This memo covers 10 point defects in crystals that contain silicon. For each one the table gives the maximum shift of a host atom and outward shift of the neighbours, calculated with rigid-ion Morse in LAMMPS 22 Jul 2025.

| crystal | crystal structure | defect | max. shift of a host atom (Å) | mean outward shift of neighbours (Å) |
|---|---|---|---|---|
| SiGeSn2O8 | P2/m | Sn-on-Si antisite, cell of 48 atoms | 0.213 | 0.146 |
| Si3GeO8 | C2 | Ge-on-Si antisite (site 2 of 2), cell of 24 atoms | 0.124 | 0.104 |
| SiGe2SnO8 | Cmm2 | Sn-on-Ge antisite (site 1 of 2), cell of 24 atoms | 0.126 | 0.098 |
| TiSi3O8 | C2/m | Ti-on-Si antisite (site 2 of 2), cell of 36 atoms | 0.088 | 0.082 |
| TiSiO4 | Cmmm | Ti-on-Si antisite, cell of 24 atoms | 0.078 | 0.071 |
| SiGeO4 | Cmmm | Ge-on-Si antisite, −1.5% biaxial strain in the (001) plane, cell of 24 atoms | 0.037 | 0.034 |
| MgZnSi2O6 | R3 | Zn-on-Mg antisite, cell of 40 atoms | 0.030 | -0.019 |
| ZrSiO4 | I4_1/a | Si-on-Zr antisite, cell of 24 atoms | 0.286 | -0.030 |
| Mg2SiGeO6 | R3 | Si-on-Ge antisite, cell of 40 atoms | 0.079 | -0.035 |
| TiSi2O6 | C222 | Si-on-Ti antisite, cell of 36 atoms | 0.214 | -0.150 |

The maximum shift of a host atom ranges from 0.030 Å for the Zn-on-Mg antisite in MgZnSi2O6 to 0.286 Å for the Si-on-Zr antisite in ZrSiO4. I see no clear relation between maximum shift of a host atom and outward shift of the neighbours in this table. The Sn-on-Si antisite in SiGeSn2O8 and the Si-on-Ti antisite in TiSi2O6 have nearly the same maximum shift of a host atom (0.213 Å and 0.214 Å) but clearly different outward shifts of the neighbours (0.146 Å and -0.150 Å).